Below, the band gap and lattice parameter a of 8 crystals of space group P3m1 are shown. These values were obtained from HISS+SOC calculations in the unnamed plane-wave code.

| crystal | band gap (eV) | a (Å) |
|---|---|---|
| AlWN2 | 0.0 | 2.9571 |
| NbGaN2 | 0.0 | 3.1598 |
| NbAlN2 | 0.0 | 3.1173 |
| Al3Ga2InN6 | 3.5 | 3.1778 |
| Al3Ga2InP6 | 2.2 | 3.8885 |
| Al3Ga2InAs6 | 1.4 | 4.0325 |
| Al3Ga2InSb6 | 0.6 | 4.3612 |
| NbVN2 | 0.0 | 3.0534 |

At the top of the range in lattice parameter a stands Al3Ga2InSb6, with 4.3612 Å. At the bottom stands AlWN2, with 2.9571 Å. The band gap and the lattice parameter a tend to rise together. A larger band gap is mostly found with a larger lattice parameter a. Al3Ga2InN6 is an exception. Its band gap is larger than that of Al3Ga2InSb6 (3.5 eV against 0.6 eV). Yet its lattice parameter a, 3.1778 Å, is smaller than that of Al3Ga2InSb6, 4.3612 Å. Averaged over the 5 crystals that contain nitrogen, the lattice parameter a is 3.0931 Å. Averaged over the others, it is 4.0941 Å.